Calculated shear modulus, lattice parameter a, bulk modulus and transverse speed of sound of crystals of space group R3

Listed here are 10 crystals of space group R3 together with their shear modulus, lattice parameter a, bulk modulus and transverse speed of sound, each obtained from a SevenNet-l3i5+D3(BJ) calculation in SevenNet.

```
crystal,shear modulus (GPa),a (Å),bulk modulus (GPa),transverse speed of sound (km/s)
LaScFeBiO6,60,5.6898,72.58,2.93
Li4TaNb3O12,51,5.1606,111.52,3.11
Na2TaNbO6,54,5.5187,120.43,3.08
MgZn5O6,38,5.6578,133.34,2.72
MgCdSn2O6,58,5.4272,139.37,3.03
Ga3SbO6,61,5.2671,155.32,3.07
TiZn2PbO6,57,5.2992,163.13,2.85
MgTi2NiO6,73,5.0593,172.32,4.05
ZnCdGe2O6,87,5.1952,184.36,3.58
HfTiZn2O6,70,5.2117,188.63,3.19
```

In general, the shear modulus tends to be higher where the bulk modulus is higher, though not in every case. MgZn5O6 goes against this trend. Its bulk modulus is higher than that of LaScFeBiO6, 133.34 GPa against 72.58 GPa. Yet its shear modulus is lower, 38 GPa against 60 GPa. The bulk modulus ranges from 72.58 GPa for LaScFeBiO6 to 188.63 GPa for HfTiZn2O6. The calculations say nothing about whether all of these crystals can be made. A number of them are known only in theory.